The table below lists the band gaps of 11 crystals of space group Pm, which we calculate with LAK in VASP. We relax the crystal structures with PBE before these calculations. The mean atomic mass needs no calculation, since the formula fixes it.

```json
[
  {"crystal": "HfSiGe3SnN8", "band gap (eV)": 2.2, "mean atomic mass (u)": 47},
  {"crystal": "CoNi3Si3Ge", "band gap (eV)": 0.0, "mean atomic mass (u)": 49},
  {"crystal": "HfSiGe3SnAs8", "band gap (eV)": 0.0, "mean atomic mass (u)": 82},
  {"crystal": "Al4In4P3N5", "band gap (eV)": 0.2, "mean atomic mass (u)": 46},
  {"crystal": "Si2Ge3SnN8", "band gap (eV)": 2.8, "mean atomic mass (u)": 36},
  {"crystal": "Zn2PbBi", "band gap (eV)": 0.0, "mean atomic mass (u)": 137},
  {"crystal": "Sc3GaN4", "band gap (eV)": 1.8, "mean atomic mass (u)": 33},
  {"crystal": "Ni3IrSi3Ge", "band gap (eV)": 0.0, "mean atomic mass (u)": 66},
  {"crystal": "YAl2BN4", "band gap (eV)": 2.7, "mean atomic mass (u)": 26},
  {"crystal": "SiGeSn2", "band gap (eV)": 0.0, "mean atomic mass (u)": 85},
  {"crystal": "Cs3KAg2Sb2", "band gap (eV)": 1.4, "mean atomic mass (u)": 112}
]
```

On average, the band gap comes to 1.9 eV for the 5 crystals that contain nitrogen and to 0.2 eV for the rest. The table shows a tendency for mean atomic mass to fall where band gap rises. One departure is seen for Cs3KAg2Sb2, whose band gap of 1.4 eV is larger than the 0.0 eV of CoNi3Si3Ge, while its mean atomic mass of 112 u is higher than the 49 u of CoNi3Si3Ge.